# Computed values for crystals that contain aluminium: maximum zone-centre phonon frequency without LO shift, minimum optical phonon frequency and net spin moment per atom

This table gives 9 crystals that contain aluminium and their maximum zone-centre phonon frequency without LO shift, minimum optical phonon frequency and net spin moment per atom. All values come from PBE calculations run in the unnamed code.

```
crystal    structure  max. phonon at Γ, no LO shift (cm⁻¹)  min. optical phonon at Γ (cm⁻¹)  net moment per atom (μB)
LaTiAl2O6        R32                                 743.9                             -211                      0.10
La2AlRuO6       I4/m                                 723.2                             -105                      0.10
La2AlRuO6     P4/mmm                                 719.5                             -113                      0.08
La2AlFeO6        R-3                                 679.1                               16                      0.50
AlFe2BiO6         R3                                 595.8                              110                      0.00
Al2CoPt       P4/mmm                                 400.6                              117                      0.19
AlFe2Co       P4/mmm                                 356.1                              188                      1.48
AlFe3          Fm-3m                                 351.3                              204                      1.49
TiAl2Ni       I4/mmm                                 341.2                              142                      0.26
```

AlFe3 has the largest net spin moment per atom in the table (1.49 μB). The smallest belongs to AlFe2BiO6 (0.00 μB). Most crystals with a larger net spin moment per atom also show a higher minimum optical phonon frequency.

Compare LaTiAl2O6 and AlFe2BiO6. The net spin moment per atom is 0.10 μB for LaTiAl2O6 and 0.00 μB for AlFe2BiO6. The minimum optical phonon frequency is -211 cm⁻¹ for LaTiAl2O6 and 110 cm⁻¹ for AlFe2BiO6. So LaTiAl2O6 has the larger net spin moment per atom but the lower minimum optical phonon frequency. La2AlFeO6 is another exception. Its net spin moment per atom of 0.50 μB is larger than that of Al2CoPt (0.19 μB), yet its minimum optical phonon frequency of 16 cm⁻¹ is lower than the 117 cm⁻¹ of Al2CoPt. The table holds 4 crystals that contain iron. The mean net spin moment per atom is 0.87 μB for these and 0.15 μB for the rest.

In the table, a negative phonon frequency stands for an imaginary frequency. An imaginary frequency means that the structure is not stable in this form. Some of these crystals exist only on paper. Calculations of this kind do not show which of them can be made.